**Screening results: distance to the site's neighbours, change in volume per atom and density of states near the Fermi level for point defects in crystals that contain zirconium**

The table below lists the distance to the site's neighbours, change in volume per atom and density of states near the Fermi level of 9 point defects in crystals that contain zirconium, all calculated with PBEsol in VASP 6.6.1.

| crystal | crystal structure | defect | mean distance to neighbours (Å) | change in volume (%) | DOS within 0.4 eV of the Fermi level (states/eV per atom) |
|---|---|---|---|---|---|
| ZrN | rock salt | 6.25% B | 2.2962 | 1.188 | 0.32 |
| Zr2Hf5NbN8 | Pm | 12.5% O | 2.3280 | 0.242 | 0.31 |
| ZrCo2Si2 | I4/mmm | 10% Fe | 2.2139 | 0.219 | 0.58 |
| Zr3Ag | P4/mmm | 4.17% Sc, −1% biaxial strain in the (001) plane | 3.0718 | 0.125 | 1.24 |
| ZrHfN2 | P-6m2 | 5.56% O, −1.2% biaxial strain in the (0001) plane | 2.2838 | 0.107 | 0.26 |
| ZrTiC2 | R-3m | 14.3% W | 2.1791 | -0.185 | 0.21 |
| ZrTiN2 | R-3m | 14.3% V | 2.1462 | -0.559 | 0.42 |
| ZrCo2 | cubic Laves | 12.5% Nb | 2.8146 | -0.857 | 1.27 |
| ZrMo2 | cubic Laves | Mn-doped, cell of 24 atoms | 2.5963 | -1.297 | 0.67 |

The density of states near the Fermi level and the distance to the site's neighbours follow each other fairly well. A higher density of states near the Fermi level usually means a larger distance to the site's neighbours. Not every crystal fits, though. ZrCo2Si2 with 10% Fe has a density of states near the Fermi level of 0.58 states/eV per atom against 0.31 states/eV per atom for Zr2Hf5NbN8 with 12.5% O, but its distance to the site's neighbours, at 2.2139 Å, is smaller than the 2.3280 Å of Zr2Hf5NbN8 with 12.5% O. ZrCo2 with 12.5% Nb stands out with the highest density of states near the Fermi level in the table (1.27 states/eV per atom), and ZrTiC2 with 14.3% W has the lowest density of states near the Fermi level (0.21 states/eV per atom).